Calculated maximum atomic spin moment, maximum shift of a host atom and defect formation energy in carbon interstitials in crystals that contain carbon

The table lists maximum atomic spin moment, maximum shift of a host atom and defect formation energy for 7 carbon interstitials in crystals that contain carbon. All values were calculated with PBEsol in VASP.

| crystal | crystal structure | defect | max. spin moment of an atom (μB) | max. shift of a host atom (Å) | defect formation energy (eV) |
|---|---|---|---|---|---|
| GeSiC2 | R3m | C interstitial, cell of 29 atoms | 0.350 | 0.66 | 5.80 |
| SiC | wurtzite | C interstitial, cell of 37 atoms | 0.318 | 0.63 | 6.62 |
| Mn3W3C | Fd-3m | C interstitial, cell of 29 atoms | 0.002 | 0.50 | 1.52 |
| Si5C3 | P-43m | C interstitial, cell of 33 atoms | 0.321 | 0.68 | 2.06 |
| Si4SnC5 | P3m1 | C interstitial, cell of 31 atoms | 0.345 | 0.62 | 5.29 |
| C | P6_3/mmc | C interstitial, cell of 49 atoms | 0.415 | 0.66 | 11.69 |
| VAlC2 | P6_3mc | C interstitial, cell of 33 atoms | 0.022 | 0.86 | 1.32 |

The maximum atomic spin moment and the defect formation energy tend to rise together in this table. The tendency fails for the C interstitial in Si4SnC5 and the C interstitial in SiC. The maximum atomic spin moment is 0.345 μB for the C interstitial in Si4SnC5 and 0.318 μB for the C interstitial in SiC. The defect formation energy is 5.29 eV for the C interstitial in Si4SnC5 and 6.62 eV for the C interstitial in SiC, so that of the C interstitial in Si4SnC5 is lower.

Each defect is neutral. Atoms added or removed are taken from or given to the pure elements.